Values of formation energy, band gap, effective hole mass and volume per atom for crystals that contain germanium

For 6 crystals that contain germanium, the table gives the formation energy, band gap, effective hole mass and volume per atom, all calculated in SIESTA 5.4.2 at the vdW-DF-C09 level.

```
crystal      structure  formation energy (eV/atom)  band gap (eV)  hole mass (mₑ)  volume per atom (Å³)
Si4GeC5          I-4m2                       -0.11           1.33             0.5                10.872
TiGe4SnO12          C2                       -1.86           2.63             2.2                13.225
Ca2TiGeN4          I-4                       -1.38           2.67             1.7                13.626
ScGe2SbS5         P3m1                       -0.93           0.63             0.6                21.123
ScGe2SbTe5        P3m1                       -0.44           0.35             0.1                29.043
GeBi2Te2Se2        R3m                       -0.25           0.42             1.0                29.776
```

Ca2TiGeN4 comes out on top for band gap with 2.67 eV, while ScGe2SbTe5 sits at the bottom with 0.35 eV. The band gap and the effective hole mass mostly move together, so a larger band gap usually means a larger effective hole mass. Si4GeC5 and GeBi2Te2Se2 go against the trend. With 1.33 eV against 0.42 eV, Si4GeC5 has the larger band gap, yet its effective hole mass of 0.5 mₑ is smaller than the 1.0 mₑ of GeBi2Te2Se2.